This page collects calculated values of electron affinity and band gap for 10 films that contain oxygen. All calculations were carried out in SIESTA with LDA. Before these calculations, all structures were relaxed with PBE.

| crystal | crystal structure | film | electron affinity (eV) | band gap (eV) |
|---|---|---|---|---|
| Ta2O5(010) | Pmmn | 13.1 Å | 4.872 | 0.9 |
| In2Ge2O7(110) | C2/m | 16.0 Å | 6.228 | 1.3 |
| MgGaInO4(11-20) | R3m | 8.5 Å | 4.659 | 1.5 |
| AlGaO3(10-11) | R-3 | 12.2 Å | 4.940 | 2.4 |
| Mg3ZnO4(100) | I4/mmm | 6.4 Å | 2.623 | 2.5 |
| Si2N2O(010) | Cmc2_1 | 5.5 Å | 4.158 | 2.5 |
| Y2O3(0001) | R-3c | 5.1 Å | 0.941 | 2.6 |
| Li2AlGaO4(010) | C2/m | 5.8 Å | 3.519 | 3.1 |
| Al2O3(0001) | R-3c | 13.1 Å | 2.044 | 4.9 |
| YClO(100) | P4/nmm | 3.9 Å | 2.342 | 5.0 |

The band gap is largest for YClO(100) and smallest for Ta2O5(010), with values of 5.0 eV and 0.9 eV respectively. Taken as a whole, the entries with a larger electron affinity show a smaller band gap in most cases. A case that does not fit is the comparison of YClO(100) (electron affinity 2.342 eV, band gap 5.0 eV) with Y2O3(0001) (electron affinity 0.941 eV, band gap 2.6 eV), where the larger electron affinity is accompanied by a larger band gap.